**Worked example with crystals of space group P3m1: formation energy and mean nearest-neighbour distance**

The table below lists the formation energy and mean nearest-neighbour distance of 11 crystals of space group P3m1, all calculated with PET-OMat-S in UPET.

```
crystal,formation energy (eV/atom),mean nearest-neighbour distance (Å)
HfSi4C5,-0.14,1.9232
Nb4VRuN6,-0.69,2.1324
Hf3Cr3CN5,-0.99,2.1402
AlBBiAs,0.31,2.3008
Ga2BSbAs2,-0.05,2.3194
Zr2Si4Ge5C,0.27,2.3247
TiPbAsN,-0.43,2.3296
Al6CoNiRu,-0.35,2.4575
Al2InAs2P,-0.39,2.4815
Co9Pd5,0.07,2.5266
CdHgTeS,-0.28,2.6536
```

It is worth checking whether mean nearest-neighbour distance and formation energy are related. For these crystals, no clear link can be seen. Here is another way to group the data. Taking only the 3 crystals that contain nitrogen, the mean formation energy is −0.70 eV/atom. All the others give −0.07 eV/atom.